## A look at crystals that contain oxygen through their band gap and volume per atom

Using VASP 6.6.1 and the RPBE+U method, we computed the band gap and volume per atom for 9 crystals that contain oxygen, and the table gathers them in one place. The mean atomic mass in the table is not a result of the calculations. It follows directly from the chemical formula.

```
crystal    structure  band gap (eV)  mean atomic mass (u)  volume per atom (Å³)
ZnO         P4_2/mmc            0.0                    41                  12.3
CuO         P4_2/mmc            0.0                    40                  11.5
AlCuO2          P4mm            0.0                    31                  11.2
CuScO2        P4/mmm            0.0                    35                  11.0
HfSnO4          R-3m            2.0                    60                  11.3
ZrHfTi2O8      I-4m2            3.6                    41                  12.9
ZnCO3           R-3c            4.1                    25                   9.7
ZrHfGe2O8      I-4m2            4.1                    45                  12.2
ZrHfSi2O8      I-4m2            4.6                    38                  11.3
```

As a rule of thumb, the volume per atom follows the mean atomic mass here. A crystal whose mean atomic mass is higher mostly has a volume per atom that is larger. Compare HfSnO4 and ZnO: the mean atomic mass is higher for HfSnO4 (60 u, against 41 u), while the volume per atom is smaller (11.3 Å³, against 12.3 Å³). If we separate the 3 crystals that contain zirconium from the rest, the mean volume per atom comes to 12.1 Å³ for that group and 11.2 Å³ for the others. The largest volume per atom belongs to ZrHfTi2O8 (12.9 Å³), while ZnCO3 has the smallest (9.7 Å³).